Results for crystals that contain magnesium: band gaps

Listed below are the band gaps of 15 crystals that contain magnesium. The numbers come from calculations with PW91 as the method and GPAW as the code. Before these calculations, the crystal structures had been relaxed with PBEsol. Mean atomic masses were worked out from the formulas and do not depend on the method of calculation.

```
crystal      structure  mean atomic mass (u)  band gap (eV)
Ca2Mg2OF6         Pmmn                  23.5           4.79
MgSiN2            R-3m                  20.1           4.35
MgSnO2          P2_1/m                  43.8           1.78
Mg3PbTe2Se2         Cm                  86.7           1.67
MgHgGeSnO6          R3                  51.2           1.40
MgZn3O4           Amm2                  35.6           1.35
Mg4TeS3           P3m1                  40.1           1.19
Mg4ZnCdAs4          Pm                  57.5           0.54
MgCd3O4          P-43m                  53.2           0.49
MgHgTeSe          Pmm2                 107.9           0.45
Ba2Mg4Pb3Sb      P-4m2                 111.5           0.00
Mg3Pt3As4        P-43m                  95.8           0.00
Mg5Zn5Ag2           Pm                  55.3           0.00
BaMg2PbSb         Pmm2                 103.0           0.00
Mg5Zn5AgAu          Pm                  62.8           0.00
```

Crystals with a larger band gap tend to have a lower mean atomic mass. The tendency does not hold for Mg3PbTe2Se2 compared with MgCd3O4. With 1.67 eV its band gap is larger than the 0.49 eV of MgCd3O4, while its mean atomic mass of 86.7 u is higher than 53.2 u. The comparison of MgHgTeSe with Mg5Zn5Ag2 shows yet another exception of the same kind. With 0.45 eV, MgHgTeSe has the larger band gap (against 0.00 eV for Mg5Zn5Ag2), and still its mean atomic mass, 107.9 u, is higher than the 55.3 u obtained for Mg5Zn5Ag2.

With PW91, calculated band gaps tend to come out smaller than the measured values.